This table gives the volume per atom, density and formation energy of 9 crystals that contain tantalum. All values were calculated with LDA using VASP 6.6.1.

```
crystal     structure  volume per atom (Å³)  density (g/cm³)  formation energy (eV/atom)
Ta3NbW4          Pmmm                  16.2           17.514                       -0.09
Ba2LaTaO6      P4/mmm                  16.0            7.163                       -3.19
Ta2Si2Ge3C       Cmm2                  15.7            8.594                        0.20
Ta4Al11Ni        C222                  15.0            7.450                       -0.31
TaCo2Ag        P4/mmm                  12.8           13.198                       -0.01
TaVO5              Pm                  11.9            6.209                       -2.83
TaCo3CuW          R3m                  11.9           14.108                       -0.06
TaNi6Si4        P-6m2                  11.4            8.531                       -0.61
Ta3N5            Imm2                  11.2           11.370                       -1.25
```

Ta2Si2Ge3C has the highest formation energy in the table, at 0.20 eV/atom, while the lowest formation energy, -3.19 eV/atom, belongs to Ba2LaTaO6. As a rule, though with some exceptions, I find a higher formation energy for crystals whose density is higher. This does not hold for Ta3NbW4 and Ta2Si2Ge3C. Although the density of Ta3NbW4 is higher (17.514 g/cm³ compared with 8.594 g/cm³), its formation energy of -0.09 eV/atom is lower than the 0.20 eV/atom of Ta2Si2Ge3C.